Substitution energy and distance to the site's neighbours of bismuth-doped crystals

The table lists the substitution energy and distance to the site's neighbours of 18 bismuth-doped crystals. All values were calculated with r2SCAN+rVV10 in the unnamed plane-wave code.

| crystal | crystal structure | defect | substitution energy (eV) | mean distance to neighbours (Å) |
|---|---|---|---|---|
| SrHfO3 | I4/mcm | Bi-doped, cell of 40 atoms | 9.322 | 2.18 |
| SrTiO3 | R3m | Bi-doped, cell of 35 atoms | 9.232 | 2.14 |
| Mg3Zn2O5 | I4/mmm | Bi-doped, cell of 50 atoms | 8.135 | 2.31 |
| TaNO | C2/m | Bi-doped, cell of 48 atoms | 7.591 | 2.19 |
| NbC | rock salt | Bi-doped, cell of 32 atoms | 7.393 | 2.34 |
| Mg2InAgS4 | I-42m | Bi-doped, cell of 40 atoms | 4.676 | 2.77 |
| TaAs | I4_1md | Bi-doped, cell of 36 atoms | 3.104 | 2.74 |
| Ga3Se2S | P3m1 | Bi-doped, cell of 36 atoms | 2.675 | 2.65 |
| ThRh2Si2 | I4/mmm | Bi-doped, cell of 25 atoms | 2.530 | 2.69 |
| Cu2ZnSnS4 | I-42m | Bi-doped, cell of 32 atoms | 2.516 | 2.66 |
| NbMoS4 | Cm | Bi-doped, cell of 36 atoms | 2.053 | 3.00 |
| ScInTe3 | Cmc2_1 | Bi-doped, cell of 30 atoms | 1.942 | 2.92 |
| MoTe2 | – | Bi-doped, sheet, cell of 36 atoms | 1.578 | 2.86 |
| V2H | C2/m | Bi-doped, cell of 36 atoms | 1.137 | 2.73 |
| Mo2Te3S | P3m1 | Bi-doped, cell of 24 atoms | 0.992 | 2.87 |
| GeSb2Te2Se2 | – | Bi-doped, sheet, cell of 28 atoms | 0.722 | 2.97 |
| Sn3Te4 | R-3m | Bi-doped, cell of 28 atoms | 0.072 | 3.14 |
| SbTe | P-3m1 | Bi-doped, cell of 48 atoms | -0.315 | 3.14 |

A larger distance to the site's neighbours tended to go with a lower substitution energy in this table. Bi-doped Mg2InAgS4 and Bi-doped Cu2ZnSnS4 did not fit this. The distance to the site's neighbours of Bi-doped Mg2InAgS4 was larger (2.77 Å against 2.66 Å), but its substitution energy, 4.676 eV, was higher than the 2.516 eV of Bi-doped Cu2ZnSnS4. Likewise, Bi-doped NbMoS4 had a larger distance to the site's neighbours than Bi-doped V2H, 3.00 Å compared with 2.73 Å. Its substitution energy, at 2.053 eV, was nevertheless higher than the 1.137 eV recorded for Bi-doped V2H. All defects were treated as neutral. Their energies refer to atoms exchanged with the pure elements.